The table below lists the Debye temperature, mean nearest-neighbour distance, maximum zone-centre phonon frequency without LO shift and elastic constant C13 of 7 crystals of three elements, calculated with rigid-ion Morse in LAMMPS.

```
crystal           elastic Debye temperature (K)  mean nearest-neighbour distance (Å)  max. phonon at Γ, no LO shift (cm⁻¹)  C13 (GPa)
SnSiO4 (I-4m2)                           412.70                                1.840                                   874        157
ScAlO3 (R3c)                             796.07                                1.876                                   827        120
MgTiO3 (R3c)                             788.02                                1.945                                   822        119
Li8GeO6 (R-3)                            616.03                                1.949                                   795         97
MgCoO2 (R-3m)                            687.08                                2.120                                   683         93
Sr3TiO5 (I4/mcm)                         367.78                                2.144                                   833         47
Ba4SrO5 (I4/m)                           278.79                                2.652                                   384         19
```

In this table, elastic constant C13 and mean nearest-neighbour distance put the crystals in exactly opposite orders. The elastic constant C13 ranges from 19 GPa for Ba4SrO5 to 157 GPa for SnSiO4.